For this report I calculated the outward shift of the neighbours and maximum shift of a host atom of 9 point defects in crystals that contain platinum, using MEAM in LAMMPS 22 Jul 2025, and the results are gathered in the table below.

| crystal | crystal structure | defect | mean outward shift of neighbours (Å) | max. shift of a host atom (Å) |
|---|---|---|---|---|
| FePt | R-3m | Fe vacancy, cell of 31 atoms | 0.002 | 0.0 |
| CuPt3 | Cu3Au type | Cu-on-Pt antisite, cell of 32 atoms | -0.021 | 0.0 |
| CuPt7 | Fm-3m | Pt vacancy (next to 2 Cu and 10 Pt), cell of 31 atoms | -0.025 | 0.0 |
| TiPt | Pmma | Ti-on-Pt antisite, cell of 32 atoms | 0.015 | 0.0 |
| AlPt | CsCl type | Al-on-Pt antisite, cell of 32 atoms | 0.037 | 0.0 |
| Ni2Pt | Immm | Ni vacancy, cell of 26 atoms | -0.004 | 0.1 |
| Pt | R-3m | Pt vacancy, +2.4% biaxial strain in the (111) plane, cell of 26 atoms | -0.028 | 0.1 |
| Al2Pt | antifluorite | Al vacancy, cell of 23 atoms | -0.188 | 0.2 |
| PtMo3 | Pm-3n | Pt-on-Mo antisite, cell of 32 atoms | 0.058 | 0.2 |

Looking at the outward shift of the neighbours, the two ends of the range are the Pt-on-Mo antisite in PtMo3 at 0.058 Å and the Al vacancy in Al2Pt at -0.188 Å. No clear trend links the maximum shift of a host atom to the outward shift of the neighbours in this set of results.